Sheets that contain bromine: ionisation energy, band gap and electron affinity

We calculate the ionisation energy, band gap and electron affinity of 10 sheets that contain bromine with HSE06, running VASP, and collect the results in this table. The calculations start from structures already relaxed with PBE+D3(BJ).

```
crystal            form  ionisation energy (eV)  band gap (eV)  electron affinity (eV)
Mg2BrCl3       2 layers                     8.7          6.762                   1.980
CdBr2          3 layers                     8.0          4.184                   3.846
MgGeBr6        2 layers                     7.9          2.540                   5.393
SbBrO      single layer                     7.4          2.596                   4.789
SbBr3          4 layers                     7.1          2.931                   4.133
LiCuBr2        2 layers                     6.7          3.851                   2.837
GaCuBr4        3 layers                     6.3          1.579                   4.726
NbAlBr2N2  single layer                     6.2          2.091                   4.096
AuBr           2 layers                     6.0          2.674                   3.351
MoTe4Br    single layer                     5.6          1.618                   3.949
```

The band gap ranges from 1.579 eV for GaCuBr4 to 6.762 eV for Mg2BrCl3. As a rule, though not without exceptions, the ionisation energy is higher where the band gap is larger. LiCuBr2 and MgGeBr6 run against this tendency: LiCuBr2 has the larger band gap (3.851 eV against 2.540 eV), yet its ionisation energy is lower (6.7 eV against 7.9 eV).